Tabulated density, mean nearest-neighbour distance and band gap for crystals of space group I-4 that contain oxygen

In the table that follows, 8 crystals of space group I-4 that contain oxygen are listed together with their density, mean nearest-neighbour distance and band gap, as calculated with PBEsol in VASP. It should be borne in mind that the mean atomic mass is determined by the chemical formula alone and was not calculated.

| crystal | density (g/cm³) | mean nearest-neighbour distance (Å) | mean atomic mass (u) | band gap (eV) |
|---|---|---|---|---|
| AlNO4 | 2.66 | 1.441 | 17 | 5.8 |
| HfZn4SiO8 | 5.70 | 1.833 | 43 | 2.4 |
| Zr2TiNbO8 | 5.79 | 1.943 | 38 | 0.0 |
| YHf2TaO8 | 9.22 | 1.999 | 63 | 3.8 |
| ScHf2TaO8 | 9.16 | 2.001 | 59 | 3.7 |
| LaHf2TaO8 | 9.24 | 2.006 | 67 | 3.9 |
| SrCaTiPtO6 | 6.65 | 2.055 | 47 | 0.9 |
| BaSrZrSnO6 | 6.33 | 2.195 | 53 | 4.0 |

Among the crystals listed, LaHf2TaO8 has the highest density, at 9.24 g/cm³, whereas the lowest density, 2.66 g/cm³, belongs to AlNO4. In general, a higher density is accompanied by a higher mean atomic mass, although the relation is not strict. An exception is provided by Zr2TiNbO8 and HfZn4SiO8. The density is higher for Zr2TiNbO8, at 5.79 g/cm³ compared with 5.70 g/cm³, yet the mean atomic mass of Zr2TiNbO8 is lower, at 38 u compared with 43 u. In the series ScHf2TaO8 9.16 g/cm³, YHf2TaO8 9.22 g/cm³, LaHf2TaO8 9.24 g/cm³, in which a single element is replaced by the next one down its group, the density rises at each step.